Computed change in volume per atom and distance to the site's neighbours of point defects in crystals that contain nitrogen

The table lists 10 point defects in crystals that contain nitrogen with their change in volume per atom and distance to the site's neighbours. All values were calculated with SevenNet-l3i5 in SevenNet.

| crystal | crystal structure | defect | change in volume (%) | mean distance to neighbours (Å) |
|---|---|---|---|---|
| ScGa2N3 | P6_3mc | Si-doped, cell of 48 atoms | 2.3 | 2.3962 |
| HfMoN2 | P-6m2 | Zr-doped, cell of 36 atoms | 0.2 | 2.3077 |
| GaInN2 | P-4m2 | 25% Eu, −0.5% biaxial strain in the (001) plane | 2.9 | 2.2570 |
| Sn3N4 | P6_3/m | Ge-doped, cell of 28 atoms | -2.5 | 1.8916 |
| GaIn5N6 | P31m | Hg-doped, cell of 36 atoms | 0.4 | 2.3130 |
| Zr2Hf3N5 | R-3m | W-doped, cell of 30 atoms | -0.9 | 2.3039 |
| Ti3CN2 | P-3m1 | F-doped, cell of 24 atoms | 1.6 | 2.2867 |
| Ge3N4 | Fd-3m | 16.7% In | 6.7 | 2.0649 |
| TaNbN | P31m | F-doped, cell of 27 atoms | 0.4 | 2.2570 |
| HfN | rock salt | C-doped, cell of 54 atoms | 0.3 | 2.2437 |

Knowing the change in volume per atom of a crystal here gives no clear hint about its distance to the site's neighbours.